Table of electron affinity, ionisation energy and minimum direct gap for films with (010) faces

Each row of the table is one of 12 films with (010) faces, with its electron affinity, ionisation energy and minimum direct gap as obtained from PBE+D3 calculations in SIESTA 5.4.2. The calculations start from structures that were relaxed earlier with PBE.

```
crystal,crystal structure,film,electron affinity (eV),ionisation energy (eV),minimum direct gap (eV)
Cs2BrCl(010),C2/m,12.8 Å,0.90,4.94,4.05
ZnCdHgS3(010),Cm,4.1 Å,3.52,5.77,2.24
Mg4CdO5(010),Immm,4.4 Å,2.78,5.00,2.21
GaAlN2(010),Cm,7.9 Å,3.47,5.62,2.15
AlInO3(010),Cc,12.3 Å,4.42,6.45,2.06
Zn2Cd3TeSe4(010),Cm,6.5 Å,3.72,5.49,1.77
GaAlP2(010),Pmc2_1,13.4 Å,3.96,5.36,1.69
Ca2PbO4(010),Pbam,19.8 Å,3.41,4.91,1.66
AlGa3S6(010),Cm,3.7 Å,4.07,5.46,1.38
Cd3TeSeS(010),Imm2,8.8 Å,4.10,5.43,1.33
Al2AsP(010),Cm,9.9 Å,4.43,5.34,1.14
AlGaInAs3(010),Cm,6.2 Å,4.55,5.05,0.92
```

The largest electron affinity in the table belongs to AlGaInAs3(010) (4.55 eV), and the smallest to Cs2BrCl(010) (0.90 eV). In this table, a larger minimum direct gap mostly goes along with a smaller electron affinity. This does not hold for AlInO3(010) and Ca2PbO4(010). Although AlInO3(010) has the larger minimum direct gap of the two (2.06 eV against 1.66 eV), its electron affinity is larger, at 4.42 eV against 3.41 eV. If only the 6 crystals that contain aluminium are considered, the mean electron affinity is 4.15 eV. The remaining crystals give a mean of 3.07 eV.